# Density and mean nearest-neighbour distance of selected crystals of space group C2/m

Calculated values of density and mean nearest-neighbour distance are tabulated for 9 crystals of space group C2/m. The method is LDA and the unnamed program. The mean atomic mass column is obtained from the formula, not from the calculations.

| crystal | density (g/cm³) | mean atomic mass (u) | mean nearest-neighbour distance (Å) |
|---|---|---|---|
| TiTaAl2 | 7.53 | 71 | 2.767 |
| NiAu3 | 17.88 | 162 | 2.643 |
| Zr6C5N | 6.96 | 52 | 2.310 |
| Hf6C5N | 13.39 | 95 | 2.277 |
| LaYO3 | 6.49 | 55 | 2.260 |
| Sc6C5N | 4.01 | 29 | 2.244 |
| Ti6C5N | 5.23 | 30 | 2.119 |
| Li2TaSbO6 | 6.01 | 41 | 1.982 |
| LiCrO2 | 4.68 | 23 | 1.971 |

Where the mean atomic mass is higher, the mean nearest-neighbour distance is mostly larger too. The tendency does not hold for Li2TaSbO6 and Sc6C5N. Although Li2TaSbO6 has the higher mean atomic mass of the two (41 u, 29 u), its mean nearest-neighbour distance of 1.982 Å is smaller than the 2.244 Å of Sc6C5N.

The extremes of mean nearest-neighbour distance are TiTaAl2 with 2.767 Å and LiCrO2 with 1.971 Å. The series Ti6C5N 2.119 Å, Zr6C5N 2.310 Å, Hf6C5N 2.277 Å varies one element down a group, yet the mean nearest-neighbour distance shows no steady trend.